Calculated density of states near the Fermi level and work function of films with (11-20) faces

Listed below are 14 films with (11-20) faces with their density of states near the Fermi level and work function, as obtained from vdW-DF-cx calculations in SIESTA. The crystal structures used here had been relaxed beforehand with PBEsol.

| crystal | crystal structure | film | DOS within 0.2 eV of the Fermi level (states/eV per atom) | work function (eV) |
|---|---|---|---|---|
| Mn2ZnO6(11-20) | P-31m | 9.6 Å | 0.37 | 6.38 |
| CrAgTeSe(11-20) | R3m | 8.6 Å | 0.45 | 5.15 |
| NiPt(11-20) | WC type | 8.0 Å | 1.65 | 5.00 |
| AlAuTe2(11-20) | R3m | 6.7 Å | 0.29 | 4.68 |
| Ga2BiAs(11-20) | R3m | 6.4 Å | 0.11 | 4.40 |
| CoRh(11-20) | WC type | 7.9 Å | 1.69 | 4.23 |
| Al3Ni(11-20) | R-3m | 7.0 Å | 0.51 | 4.06 |
| InAg(11-20) | WC type | 7.9 Å | 0.33 | 3.95 |
| TaNb3C4(11-20) | R-3m | 7.9 Å | 0.52 | 3.79 |
| Ti2SeS(11-20) | P-6m2 | 6.6 Å | 0.72 | 3.74 |
| Hf2TaSi3C6(11-20) | – | 10 Å, Ta at the surface | 0.22 | 3.66 |
| TiNb4AlC2(11-20) | P-6m2 | 7.7 Å | 0.76 | 3.19 |
| Ba2AuPtAs2(11-20) | P-6m2 | 8.8 Å | 0.58 | 3.17 |
| ZrTiN2(11-20) | P-6m2 | 6.1 Å | 0.56 | 2.99 |

From these values, no systematic dependence of the work function on the density of states near the Fermi level can be identified. The largest work function in the table is found for Mn2ZnO6(11-20) (6.38 eV), the smallest for ZrTiN2(11-20) (2.99 eV).